Films with (010) faces: calculated density of states near the Fermi level and mean nearest-neighbour distance

We compute the density of states near the Fermi level and mean nearest-neighbour distance of 12 films with (010) faces with LDA, using GPAW, and collect the results in the table below.

```
crystal        crystal structure   film  DOS within 0.2 eV of the Fermi level (states/eV per atom)  mean nearest-neighbour distance (Å)
ScCoSi(010)                 Pnma  3.9 Å                                                      0.929                                2.265
TiSi(010)                   Pnma  3.6 Å                                                      0.907                                2.454
TaVF(010)                     Cm  6.1 Å                                                      0.841                                2.084
TiTaGe2(010)                Amm2  7.5 Å                                                      0.807                                2.598
TiVSi4(010)                 Amm2  5.1 Å                                                      0.753                                2.449
CaHfPt2(010)                Amm2  8.5 Å                                                      0.650                                2.690
TiNbO4(010)                 Cmmm  6.7 Å                                                      0.635                                1.891
W3Si4Ge2(010)               C2/m  4.6 Å                                                      0.611                                2.524
NiPtGe2(010)              Pmc2_1  5.9 Å                                                      0.609                                2.367
ZrTiSi2(010)              P2_1/m  7.3 Å                                                      0.600                                2.475
Ni2SiGe(010)              P2_1/m  6.7 Å                                                      0.394                                2.247
AuSe(010)                   C2/m  3.7 Å                                                      0.206                                2.417
```

Across the table, the density of states near the Fermi level gives no clear indication of the mean nearest-neighbour distance. The largest mean nearest-neighbour distance belongs to CaHfPt2(010) (2.690 Å) and the smallest mean nearest-neighbour distance to TiNbO4(010) (1.891 Å).